### Calculated surface energy and mean nearest-neighbour distance for films with (11-20) faces

The table below lists the surface energy and mean nearest-neighbour distance of 18 films with (11-20) faces, all calculated with PET-MAD-S 1.6 in UPET 0.3.1.

```
crystal          crystal structure    film  surface energy (J/m²)  mean nearest-neighbour distance (Å)
Al2CS(11-20)                   R3m   6.8 Å                  1.139                                 1.95
NaCu4Sb2(11-20)               R-3m   6.4 Å                  0.660                                 2.56
InAgSeS(11-20)                 R3m   7.7 Å                  0.280                                 2.51
Cd2SeS(11-20)                  R3m   6.4 Å                  0.438                                 2.52
ZnCdTe2(11-20)                P3m1   4.4 Å                  0.229                                 2.63
NbAlMo(11-20)                 P3m1  11.3 Å                  2.403                                 2.65
LaCuSO(11-20)                P-6m2   6.0 Å                  0.454                                 2.15
In3Sb2P(11-20)                P3m1   6.8 Å                  0.501                                 2.68
Ti(11-20)                   P6/mmm  11.4 Å                  2.323                                 2.66
BaZnGaPt(11-20)                R3m   4.4 Å                  0.752                                 2.68
CsNbF6(11-20)                  R-3   4.0 Å                  0.146                                 2.04
ScP(11-20)                P6_3/mmc   7.4 Å                  1.472                                 2.57
Zr2S(11-20)              CdI2 type  10.6 Å                  1.803                                 2.55
GeSiC2(11-20)                  R3m   6.3 Å                  2.037                                 1.69
SiPbC2(11-20)                  R3m  10.2 Å                  1.035                                 1.95
AuPd(11-20)                   R-3m   8.6 Å                  1.445                                 2.77
AlAg(11-20)                   R-3m   5.9 Å                  1.033                                 2.68
SnPb2Se3(11-20)              P-3m1   6.4 Å                  0.558                                 2.83
```

As far as this table goes, knowing the surface energy of a crystal tells one little about its mean nearest-neighbour distance. With a surface energy of 1.035 J/m², SiPbC2(11-20) is very near AlAg(11-20) at 1.033 J/m². The mean nearest-neighbour distance is another matter: 1.95 Å against 2.68 Å. For mean nearest-neighbour distance, the extremes are SnPb2Se3(11-20) at 2.83 Å and GeSiC2(11-20) at 1.69 Å, the former being the largest and the latter the smallest in the set.